# Fermi velocity, volume per atom, density and formation energy across crystals of space group I4mm

This entry collects the Fermi velocity, volume per atom, density and formation energy of 11 crystals of space group I4mm. All values come from PBE calculations run in VASP 6.6.1.

| crystal | mean Fermi velocity (×10⁵ m/s) | volume per atom (Å³) | density (g/cm³) | formation energy (eV/atom) |
|---|---|---|---|---|
| PdWSi | 3.158 | 14.5 | 12.155 | -0.002 |
| CoNiRu | 3.174 | 11.9 | 10.201 | 0.139 |
| VWGe | 3.295 | 14.7 | 11.549 | -0.018 |
| NiWGe | 2.992 | 14.1 | 12.412 | 0.154 |
| AlCoNi | 1.825 | 11.6 | 6.887 | -0.299 |
| AlWBi | 4.047 | 18.9 | 12.270 | 0.479 |
| TaSiGe | 7.565 | 15.6 | 9.986 | -0.265 |
| AlRhRu | 2.502 | 13.8 | 9.266 | -0.405 |
| TiAlIr | 2.313 | 15.1 | 9.779 | -0.732 |
| PtWGe | 4.130 | 16.1 | 15.501 | 0.277 |
| AlCuRu | 2.882 | 13.3 | 7.968 | -0.172 |

At 7.565 ×10⁵ m/s, the Fermi velocity of TaSiGe is the highest listed, whereas that of AlCoNi, at 1.825 ×10⁵ m/s, is the lowest. There is a broad tendency for the volume per atom to follow the Fermi velocity, so that a higher Fermi velocity mostly comes with a larger volume per atom.

Compare CoNiRu with TiAlIr. The former has the higher Fermi velocity, 3.174 ×10⁵ m/s against 2.313 ×10⁵ m/s, but its volume per atom is smaller, 11.9 Å³ against 15.1 Å³. A mean Fermi velocity of 4.495 ×10⁵ m/s is found for the 4 crystals that contain germanium, compared with 2.843 ×10⁵ m/s for all other entries.